This table collects calculated density, formation energy and net spin moment per atom for 9 crystals of space group Cmmm, obtained with PBEsol as implemented in Quantum ESPRESSO 7.5.

\begin{tabular}{lrrr}
\hline
crystal & density (g/cm³) & formation energy (eV/atom) & net moment per atom (μB) \\
\hline
Ni2PdPt & 13.677 & -0.034 & 0.531 \\
LaNiPd4 & 10.069 & -0.496 & 0.117 \\
Fe2CoNi & 8.804 & -0.002 & 1.830 \\
YCo4Ni & 8.068 & -0.118 & 1.009 \\
TiRuO4 & 5.642 & -2.042 & 0.177 \\
SrFe2O3 & 5.396 & -1.625 & 0.953 \\
FeCuF4 & 4.606 & -1.766 & 0.833 \\
TiCrO4 & 4.591 & -2.521 & 0.333 \\
MnCrN2F2 & 4.316 & -0.974 & 0.833 \\
\hline
\end{tabular}

In general, a higher formation energy goes with a higher density in this table, though not in every case. One case against the tendency: MnCrN2F2, with a higher formation energy than TiRuO4 (−0.974 eV/atom against −2.042 eV/atom), has a density of 4.316 g/cm³, which is lower than the 5.642 g/cm³ of TiRuO4. A mean formation energy of −0.163 eV/atom holds for the 4 crystals that contain nickel, against −1.786 eV/atom for all others. Of all entries, Fe2CoNi has the highest formation energy (−0.002 eV/atom) and TiCrO4 the lowest (−2.521 eV/atom).